### Effective electron mass and formation energy of crystals that contain silicon

The following table contains effective electron mass and formation energy for 12 crystals that contain silicon. The values were calculated with VASP at the r2SCAN level. No calculation is required for the mean atomic mass, which is determined by the formula.

| crystal | structure | mean atomic mass (u) | electron mass (mₑ) | formation energy (eV/atom) |
|---|---|---|---|---|
| Tl3SiF7 | P4/mbm | 70.38 | 0.5 | −2.684 |
| SiGePb2O8 | I-4 | 53.59 | 0.1 | −1.624 |
| HfSiSn2O8 | C2/m | 47.67 | 0.3 | −2.561 |
| SnSiO3 | P2/c | 38.96 | 0.4 | −2.313 |
| HfSi2GeO8 | P3 | 36.27 | 0.6 | −2.822 |
| SnSiO4 | P-6m2 | 35.13 | 0.6 | −2.180 |
| SiGeO4 | Pmn2_1 | 27.45 | 0.4 | −2.356 |
| Rb3SiH7 | P4/mbm | 26.50 | 0.7 | −0.249 |
| Si6GeSnO16 | C2 | 25.66 | 0.8 | −2.683 |
| Mg2SiGeO6 | Cc | 24.53 | 0.5 | −2.728 |
| TiSiO4 | P2 | 23.32 | 1.8 | −3.104 |
| TiSiO4 | Pmn2_1 | 23.32 | 1.2 | −3.083 |

The effective electron mass is mostly smaller where the mean atomic mass is higher. An exception is formed by Tl3SiF7 and HfSiSn2O8: the mean atomic mass of Tl3SiF7 (70.38 u) is higher than that of HfSiSn2O8 (47.67 u), yet its effective electron mass (0.5 mₑ) is larger than that of HfSiSn2O8 (0.3 mₑ). Among the crystals listed, TiSiO4 (P2) has the largest effective electron mass, at 1.8 mₑ, and SiGePb2O8 the smallest, at 0.1 mₑ. Whether each of these crystals can actually be made is not shown by such calculations, and some are known only on paper.